# Computed band gap, electron affinity and ionisation energy of selected films that contain germanium

The table below lists the band gap, electron affinity and ionisation energy of 13 films that contain germanium, calculated with LDA in CP2K. The calculations start from structures that had been relaxed beforehand with PBE.

| crystal | crystal structure | film | band gap (eV) | electron affinity (eV) | ionisation energy (eV) |
|---|---|---|---|---|---|
| SiGe2Sn(11-20) | R3m | 4.2 Å, H-capped | 1.8 | 3.1 | 4.9 |
| Ge2Sn(11-20) | P-3m1 | 4.3 Å, H-capped | 1.6 | 3.2 | 4.8 |
| Si3GeSn2(11-20) | P3m1 | 8.4 Å, H-capped | 1.1 | 3.4 | 4.5 |
| GeSnN2(010) | Ima2 | 7.8 Å | 1.3 | 3.8 | 5.1 |
| Si2GeC(010) | Cm | 3.4 Å | 0.8 | 4.2 | 5.0 |
| SiGe2Pb(010) | Cm | 4.2 Å | 0.4 | 4.4 | 4.8 |
| Si3Ge5C2(010) | Cm | 3.7 Å | 0.7 | 4.4 | 5.0 |
| SiGe2C3(010) | Cm | 6.4 Å | 0.3 | 4.5 | 4.8 |
| SiGeO4(110) | C222_1 | 5.1 Å | 4.1 | 4.7 | 8.8 |
| Si3GeC2(100) | Imm2 | 9.7 Å | 0.5 | 4.8 | 5.3 |
| Ge2N2O(010) | Cmc2_1 | 5.8 Å | 1.5 | 5.2 | 6.7 |
| CdGeN2(11-20) | R3m | 6.7 Å | 0.4 | 5.3 | 5.6 |
| Ge3N4(0001) | P6_3/m | 6.2 Å | 1.0 | 5.5 | 6.5 |

Of all entries, Si3GeSn2(11-20) has the lowest ionisation energy at 4.5 eV, and SiGeO4(110) the highest at 8.8 eV. Crystals with a larger electron affinity mostly also have a higher ionisation energy. For SiGe2C3(010) (electron affinity 4.5 eV, ionisation energy 4.8 eV) and GeSnN2(010) (electron affinity 3.8 eV, ionisation energy 5.1 eV), the tendency fails: the larger electron affinity belongs to SiGe2C3(010), yet its ionisation energy is lower.